**Calculated Poisson's ratio and elastic constant C44 of crystals that contain strontium**

The table collects calculated Poisson's ratio and elastic constant C44 for 8 crystals that contain strontium. The method was SevenNet-l3i5, and the program SevenNet. The mean atomic mass needs no calculation of this kind, since it follows from the formula alone.

| crystal | mean atomic mass (u) | Poisson's ratio | C44 (GPa) |
|---|---|---|---|
| Sr2MnSnO6 (P-3m1) | 44.5 | 0.38 | 0.6 |
| SrMg2N2 (P4mm) | 32.8 | 0.37 | 2.0 |
| SrTl (CsCl type) | 146.0 | 0.35 | 11.3 |
| SrSnF4 (R-3m) | 47.1 | 0.33 | 28.9 |
| SrAl2Ge2O8 (P-3) | 31.9 | 0.31 | 27.3 |
| Sr2TiPbO6 (P4mm) | 52.6 | 0.28 | 33.3 |
| SrHf2PbO6 (P4/mmm) | 74.8 | 0.27 | 69.9 |
| SrHfAl2O6 (P4/mmm) | 41.6 | 0.25 | 123.3 |

By and large, the Poisson's ratio falls as the elastic constant C44 rises in this table, so that a higher elastic constant C44 usually means a lower Poisson's ratio. The tendency has exceptions. One is SrSnF4, which has a higher elastic constant C44 than SrAl2Ge2O8 (28.9 GPa against 27.3 GPa) but a Poisson's ratio of 0.33, higher than the 0.31 of SrAl2Ge2O8. The highest elastic constant C44 in the table belongs to SrHfAl2O6, at 123.3 GPa, and the lowest to Sr2MnSnO6, at 0.6 GPa. The mean elastic constant C44 is 50.9 GPa for the 5 crystals that contain oxygen and 14.1 GPa for the rest of the table.